The values in this table are calculated bulk modulus and minimum optical phonon frequency for 10 crystals that contain bromine, obtained with PET-OMat-S+D3(BJ) as implemented in UPET.

```
crystal      structure  bulk modulus (GPa)  min. optical phonon at Γ (cm⁻¹)
Re3Te2Se2Br        P-1               32.68                             41.9
CdHgBr2Cl2      P2_1/m               17.88                             13.8
Cs3BrCl2          Immm               13.46                             39.6
TaPBr8            P2/m               16.15                            -91.6
ScAgBr4           P2/m               17.56                             38.6
TiPBr             P3m1               35.84                            110.4
TaAsBr8           P2/m               15.27                            -60.0
MgPbBr2Cl2          Cm               18.37                             48.2
NbSeSBr2           P-1               27.44                             69.5
Ti2BrN2Cl         Pmm2               47.39                             77.7
```

The highest bulk modulus in the table belongs to Ti2BrN2Cl, at 47.39 GPa, and the lowest to Cs3BrCl2, at 13.46 GPa. Crystals with a higher bulk modulus mostly have a higher minimum optical phonon frequency as well. The tendency does not hold for CdHgBr2Cl2 and Cs3BrCl2. Although the bulk modulus of CdHgBr2Cl2, 17.88 GPa, is higher than that of Cs3BrCl2, 13.46 GPa, its minimum optical phonon frequency of 13.8 cm⁻¹ is lower than the 39.6 cm⁻¹ of Cs3BrCl2. The phonon frequencies below follow the usual convention: a negative value marks an imaginary frequency, which means the structure is unstable in this form.